Data: bulk modulus, longitudinal speed of sound, Poisson's ratio and transverse speed of sound of 11 crystals that contain selenium, each value calculated in UPET 0.3.1 with PET-OMAD-S.

```
crystal      structure  bulk modulus (GPa)  longitudinal speed of sound (km/s)  Poisson's ratio  transverse speed of sound (km/s)
Nb4SeS3          P-6m2              164.29                                 6.0           0.3068                              3.18
Pd4SeS7             R3              102.01                                 4.6           0.4239                              1.67
MgGeTeSe        P4/mmm               57.72                                 4.4           0.2506                              2.53
HgAl2Se4        spinel               68.68                                 4.3           0.3082                              2.25
Pd4TeSe7            R3               88.76                                 3.9           0.3927                              1.64
Pd4TeSe7          P3m1               71.32                                 3.6           0.3653                              1.65
Cd5Te2SeS2       I-4m2               49.40                                 3.6           0.3621                              1.65
RhSb2Se8           P-1               46.33                                 3.4           0.3094                              1.78
NaTlSb2Se4        C2/m               38.36                                 3.2           0.2804                              1.79
GaInSe2         Pmn2_1               28.89                                 3.0           0.2374                              1.76
Bi3SbTe3Se3         Cm               30.49                                 2.7           0.2622                              1.52
```

Highest value of Poisson's ratio: Pd4SeS7, 0.4239. Lowest value: GaInSe2, 0.2374. A higher bulk modulus generally goes with a higher Poisson's ratio. An exception: Nb4SeS3, with a higher bulk modulus than Pd4TeSe7 (P3m1) (164.29 GPa against 71.32 GPa), has a Poisson's ratio of 0.3068, which is lower than the 0.3653 of Pd4TeSe7 (P3m1). MgGeTeSe and RhSb2Se8 deviate too: the higher bulk modulus belongs to MgGeTeSe (57.72 GPa, against 46.33 GPa for RhSb2Se8), but so does the lower Poisson's ratio (0.2506, against 0.3094).